**Calculated maximum zone-centre phonon frequency without LO shift and band gap of crystals that contain bismuth**

Here we look at 19 crystals that contain bismuth. Their maximum zone-centre phonon frequency without LO shift and band gap were calculated with r2SCAN, using GPAW 26.7.0, and are collected in the table. Keep in mind that the mean atomic mass needs no calculation of this kind, since the formula alone fixes it.

```
crystal        structure  mean atomic mass (u)  max. phonon at Γ, no LO shift (cm⁻¹)  band gap (eV)
LiBiSe2             P4mm                    93                                202.03           0.39
LuNiBi      half-Heusler                   148                                178.14           0.21
Li3Bi              Fm-3m                    57                                314.28           0.77
NaBiS2              R-3m                    74                                257.66           1.79
HfCoBi      half-Heusler                   149                                220.35           1.15
NaBiSe2             R-3m                    97                                168.97           1.45
NaBi              P4/mmm                   116                                159.82           0.00
Mg3Bi2             P-3m1                    98                                241.41           0.28
BaAgBi          P6_3/mmc                   151                                121.53           0.00
LuBi           rock salt                   192                                113.81           0.00
LiCdBi      half-Heusler                   109                                219.52           0.00
KMgBi             P4/nmm                    91                                253.10           1.02
Ca3Ag3BiP2           P-6                    79                                235.15           0.00
ScBi           rock salt                   127                                186.23           0.00
ZnBiAsSe             R3m                   107                                230.57           0.42
AgBiSe2             R-3m                   119                                156.17           0.47
MgNiBi      half-Heusler                    97                                229.51           0.00
YBi            rock salt                   149                                138.45           0.00
CsNa2Bi          Heusler                    97                                125.21           0.65
```

The highest maximum zone-centre phonon frequency without LO shift in the table is that of Li3Bi, at 314.28 cm⁻¹. At the other end stands LuBi, with 113.81 cm⁻¹. If we order the crystals by mean atomic mass, the maximum zone-centre phonon frequency without LO shift mostly falls along the list. Not every pair follows this. Although HfCoBi has a higher mean atomic mass than CsNa2Bi (149 u against 97 u), its maximum zone-centre phonon frequency without LO shift is higher (220.35 cm⁻¹ against 125.21 cm⁻¹).